# Crystals of space group P6_3mc that contain chlorine: computed lattice parameter c, maximum zone-centre phonon frequency without LO shift and volume per atom

Listed here are the lattice parameter c, maximum zone-centre phonon frequency without LO shift and volume per atom of 6 crystals of space group P6_3mc that contain chlorine. All values were obtained from rev-vdW-DF2 calculations run in VASP 6.6.1.

```
crystal   c (Å)  max. phonon at Γ, no LO shift (cm⁻¹)  volume per atom (Å³)
LaTeCl   10.115                                186.27                  33.2
PbCl2    10.837                                187.60                  30.3
BiTeCl   12.564                                189.83                  33.0
BiSeCl   12.199                                208.07                  29.8
SbTeCl   12.500                                213.58                  31.2
BiSCl    11.943                                265.21                  28.0
```

Where a crystal has a larger volume per atom than another, its maximum zone-centre phonon frequency without LO shift is in most cases lower. Exceptions exist, such as BiTeCl compared with PbCl2. The volume per atom of BiTeCl (33.0 Å³) is larger than that of PbCl2 (30.3 Å³), but its maximum zone-centre phonon frequency without LO shift (189.83 cm⁻¹) is higher than 187.60 cm⁻¹.